Calculated density and density of states near the Fermi level for a set of crystals that contain ruthenium

For 12 crystals that contain ruthenium, the density and density of states near the Fermi level given below were computed with the unnamed code at the r2SCAN+rVV10 level.

```
crystal    structure  density (g/cm³)  DOS within 0.2 eV of the Fermi level (states/eV per atom)
Ru8W          I4/mmm            13.36                                                      1.065
Ti5Ru3        P4/mmm             7.60                                                      0.669
Al2RhRu      Heusler             8.18                                                      0.258
CoRu2          P-62m            11.71                                                      1.148
TaNbRu3W        P4mm            13.63                                                      0.788
Al2CoRu       P4/mmm             7.24                                                      0.450
Al3NiCuRu       Amm2             6.51                                                      0.495
NiRuGe        P4/nmm             9.89                                                      0.528
RuW3CN3         P3m1            14.38                                                      0.585
Al2CoRu      Heusler             7.25                                                      0.412
Al3Ru2         P-3m1             6.17                                                      0.344
PtRu2          P-62m            15.76                                                      1.157
```

The density ranges from 6.17 g/cm³ for Al3Ru2 to 15.76 g/cm³ for PtRu2. The density of states near the Fermi level generally follows the density, being higher in crystals whose density is higher.

This tendency is not without exceptions. Although Al2RhRu has the higher density (8.18 g/cm³ against 6.51 g/cm³ for Al3NiCuRu), its density of states near the Fermi level of 0.258 states/eV per atom is lower than that of Al3NiCuRu, 0.495 states/eV per atom. A comparable exception arises for RuW3CN3 and CoRu2. The higher density belongs to RuW3CN3 (14.38 g/cm³, compared with 11.71 g/cm³ for CoRu2), but the density of states near the Fermi level of RuW3CN3, 0.585 states/eV per atom, is lower than that of CoRu2, 1.148 states/eV per atom. Averaged over the 5 crystals that contain aluminium, the density is 7.07 g/cm³. The other crystals average 12.33 g/cm³.